Computed mean nearest-neighbour distance, elastic constant C44 and effective electron mass of crystals of three elements

The mean nearest-neighbour distance, elastic constant C44 and effective electron mass of 9 crystals of three elements were calculated with PBE+D3(BJ) in VASP and are listed below. No calculation is needed for the mean atomic mass, which follows from the formula.

| crystal | mean atomic mass (u) | mean nearest-neighbour distance (Å) | C44 (GPa) | electron mass (mₑ) |
|---|---|---|---|---|
| BiSbBr6 (R3) | 101.27 | 2.83 | 4.88 | 0.7 |
| W2SeS3 (P3m1) | 90.47 | 2.43 | 22.48 | 0.5 |
| BiSbI6 (R3) | 136.52 | 3.04 | 6.04 | 0.5 |
| Be2PI (P3m1) | 43.97 | 2.18 | 9.94 | 0.5 |
| ScInO3 (P3m1) | 41.55 | 2.07 | 29.04 | 0.3 |
| Ga2SeS (R3m) | 62.62 | 2.41 | 11.75 | 0.2 |
| GaInS2 (P3m1) | 62.17 | 2.44 | 11.12 | 0.2 |
| GaIn3S4 (P3m1) | 67.80 | 2.49 | 11.34 | 0.2 |
| GaInSe2 (P6_3mc) | 85.62 | 2.57 | 8.96 | 0.1 |

Range of the elastic constant C44: from 4.88 GPa for BiSbBr6 to 29.04 GPa for ScInO3. In most cases, the crystal with the larger mean nearest-neighbour distance has the lower elastic constant C44.

Counterexample: W2SeS3 and Be2PI. Mean nearest-neighbour distance: 2.43 Å and 2.18 Å. Elastic constant C44: 22.48 GPa and 9.94 GPa. So W2SeS3 has the larger mean nearest-neighbour distance and yet the higher elastic constant C44. The mean nearest-neighbour distance of W2SeS3, 2.43 Å, is close to that of GaInS2, 2.44 Å. Their elastic constants C44, 22.48 GPa and 11.12 GPa, are not.